# Calculated minimum direct gaps of crystals of space group R3

We start with 10 crystals of space group R3. Their minimum direct gaps were calculated with PBE0 in VASP 6.6.1, and the table shows the results. The structures themselves come from an earlier relaxation with PBE, not from the method used for the properties. The mean atomic mass was not obtained from the calculations but simply worked out from each formula.

| crystal | minimum direct gap (eV) | mean atomic mass (u) |
|---|---|---|
| LiNbAgSbO6 | 3.756 | 43 |
| LaSc2AlO6 | 6.670 | 35 |
| KNaNb2O6 | 6.220 | 34 |
| Sc2AlGaO6 | 6.947 | 28 |
| Na3VH6O7 | 6.317 | 14 |
| KNaBi2O6 | 3.114 | 58 |
| NaLiNbSbO6 | 5.148 | 34 |
| Na3PH6O7 | 7.246 | 13 |
| ScAl3O6 | 7.837 | 22 |
| GaIn3O6 | 3.479 | 51 |

ScAl3O6 stands out with the largest minimum direct gap in the table (7.837 eV), while the smallest minimum direct gap belongs to KNaBi2O6 (3.114 eV). A higher mean atomic mass and a smaller minimum direct gap tend to go together in these crystals, even if not every crystal fits the pattern. Look at Sc2AlGaO6 and Na3VH6O7 to see that the rule is not strict: Sc2AlGaO6 has a higher mean atomic mass (28 u against 14 u), but a larger minimum direct gap (6.947 eV against 6.317 eV). It helps to split the table in two. Of the crystals, 3 contain scandium, and their mean minimum direct gap is 7.151 eV, whereas the other crystals have a mean of 5.040 eV.

Calculations of this kind do not tell us whether all of these crystals can actually be made, and some of them exist only on paper.